This section reports the outward shift of the neighbours, density of states near the Fermi level and defect formation energy of 18 point defects in crystals that contain thorium. The values were calculated with the unnamed code, using PBEsol.

| crystal | crystal structure | defect | mean outward shift of neighbours (Å) | DOS within 0.4 eV of the Fermi level (states/eV per atom) | defect formation energy (eV) |
|---|---|---|---|---|---|
| Th3Y | Cu3Au type | Th-on-Y antisite, cell of 32 atoms | -0.013 | 1.57 | -0.01 |
| Th2Ni17 | P6_3/mmc | Ni-on-Th antisite (18-fold site), cell of 38 atoms | -0.033 | 1.50 | 5.50 |
| Th2Co17 | R-3m | Th vacancy, cell of 37 atoms | -0.025 | 1.21 | 4.54 |
| ThRu2 | I4_1/amd | Ru vacancy, +1% biaxial strain in the (001) plane, cell of 23 atoms | -0.025 | 1.12 | 1.28 |
| ThSi | P6_3/mmc | Th vacancy, cell of 31 atoms | 0.012 | 0.91 | 4.79 |
| ThGa | Pnma | Th vacancy (site 2 of 2), cell of 31 atoms | -0.034 | 0.91 | 2.35 |
| ThPt2 | cubic Laves | Th-on-Pt antisite, cell of 24 atoms | 0.044 | 0.84 | 5.70 |
| ThCu2 | P6/mmm | Th vacancy, cell of 35 atoms | -0.057 | 0.72 | 3.20 |
| ThAlRh | P-62m | Rh vacancy (next to 6 Al and 3 Th), cell of 26 atoms | -0.003 | 0.70 | 3.43 |
| ThGaSi | I-4m2 | Si-on-Ga antisite, cell of 30 atoms | -0.020 | 0.66 | -0.06 |
| ThGaRh | P-62m | Ga-on-Rh antisite (next to 3 Ga and 6 Th), cell of 27 atoms | 0.051 | 0.63 | 1.20 |
| ThCoSi3 | I4mm | Th-on-Co antisite, cell of 25 atoms | 0.324 | 0.56 | 7.41 |
| ThRu2Ge2 | I4/mmm | Ru vacancy, cell of 24 atoms | -0.239 | 0.55 | 1.40 |
| ThRhSi3 | I4mm | Si-on-Rh antisite, cell of 25 atoms | 0.097 | 0.48 | 3.75 |
| ThTiB4 | Cmmm | B vacancy (site 1 of 3), cell of 23 atoms | 0.206 | 0.39 | 3.11 |
| Th2AlH4 | I4/mcm | Al vacancy, cell of 41 atoms | -0.006 | 0.38 | 1.86 |
| ThAl8Pd4 | I4/mmm | Al vacancy (10-fold site), cell of 25 atoms | -0.056 | 0.37 | 1.72 |
| Th3HfPd12 | P-3m1 | Th vacancy (site 1 of 2), cell of 31 atoms | -0.062 | 0.30 | 4.92 |

Within this set, the defect formation energy cannot be inferred from the outward shift of the neighbours in any clear way.

Neutral defects are considered, with energies referred to the pure elements as the source and sink of atoms.